Comparing density, minimum optical phonon frequency and band gap across elemental crystals

We used the unnamed code with rVV10 to calculate the density, minimum optical phonon frequency and band gap of 6 elemental crystals. The table shows what came out.

```
crystal        density (g/cm³)  min. optical phonon at Γ (cm⁻¹)  band gap (eV)
Se (P4_2/mnm)            4.606                            −44.1          0.000
O (P4_2/mnm)             1.520                            −30.8          0.917
O (C2/m)                 1.537                             21.1          1.170
N (C2/c)                 1.169                             49.9          7.141
Se (P3_121)              4.899                            113.6          0.560
C (Fmmm)                 2.225                            861.1          0.000
```

Most of the time, the crystals whose density is higher are the ones whose band gap is smaller. Se (P3_121) and C depart from this pattern. The density is higher for Se (P3_121) (4.899 g/cm³) than for C (2.225 g/cm³), yet the band gap of Se (P3_121), at 0.560 eV, is larger than the 0.000 eV found for C. A quick word on reading the phonon table: any negative value is really an imaginary frequency, so the structure would not stay stable in this form.